This table gives calculated values of the electron affinity and ionisation energy for 9 films with (010) faces that contain oxygen. The calculations were carried out with PBE in VASP 6.6.1. All structures had first been relaxed using PBEsol, and these calculations start from the relaxed geometries.

```
crystal,crystal structure,film,electron affinity (eV),ionisation energy (eV)
Ta2O5(010),Cmmm,19.5 Å,4.6,5.6
Hf3SiO8(010),Cmmm,9.9 Å,4.9,7.1
V2O5(010),Pmmn,17.3 Å,5.6,6.6
Li2AlGaO4(010),C2/m,4.3 Å,3.3,5.3
Si2N2O(010),–,"8 Å, N at the surface",3.5,6.5
ZrHfSe2O2(010),–,"7 Å, Se at the surface",4.2,4.4
AlInCu2O4(010),C2/m,7.6 Å,4.2,4.5
HfO2(010),P2_1/c,10.3 Å,1.9,3.6
SnSiO4(010),Cmmm,9.7 Å,5.6,6.9
```

As a rule, though not without exceptions, the crystals whose electron affinity is larger are also those whose ionisation energy is higher. A case that does not fit is that of ZrHfSe2O2(010) and Li2AlGaO4(010). The electron affinity is 4.2 eV for ZrHfSe2O2(010) and 3.3 eV for Li2AlGaO4(010), and the ionisation energy is 4.4 eV and 5.3 eV, so the crystal with the larger electron affinity here has the lower ionisation energy.